The table below lists ionisation energy and minimum direct gap for 15 films with (11-20) faces that contain arsenic, calculated with r2SCAN in VASP.

```
crystal,crystal structure,film,ionisation energy (eV),minimum direct gap (eV)
Al2SbAs(11-20),P3m1,12.5 Å,5.128,1.458
In3AsP2(11-20),P3m1,4.3 Å,5.515,2.106
AlGa2SbAs2(11-20),P3m1,10.3 Å,5.083,1.235
AlGaInAs3(11-20),P3m1,8.3 Å,5.351,1.651
Ga3In2As4P(11-20),R3m,4.1 Å,5.493,2.128
SbAs(11-20),R3m,6.1 Å,5.070,0.955
KSn2AsBr2(11-20),P-6m2,4.2 Å,4.602,1.594
Al2InAs3(11-20),P3m1,8.2 Å,5.495,1.771
Ga2InSbAs2(11-20),P3m1,4.3 Å,5.337,1.837
Al4GaAsP4(11-20),R3m,3.9 Å,6.156,2.565
Cs4CdAsP(11-20),R3m,15.5 Å,2.382,0.759
AlAs(11-20),wurtzite,10.0 Å,5.726,2.169
Ga3AlAs4(11-20),P3m1,4.0 Å,5.808,2.166
BaAgAs(11-20),P6_3/mmc,11.4 Å,3.550,0.331
Al4Sb3As(11-20),R3m,10.7 Å,5.170,1.234
```

The largest minimum direct gap in the table belongs to Al4GaAsP4(11-20) at 2.565 eV, the smallest to BaAgAs(11-20) at 0.331 eV. In most pairs of crystals, the one with the larger minimum direct gap also has the higher ionisation energy. The tendency does not hold for KSn2AsBr2(11-20) and Al4Sb3As(11-20). With minimum direct gap values of 1.594 eV and 1.234 eV, the ionisation energy of KSn2AsBr2(11-20) is lower: 4.602 eV against 5.170 eV. Mean minimum direct gap is 1.930 eV for the 6 crystals that contain gallium and 1.375 eV for the rest.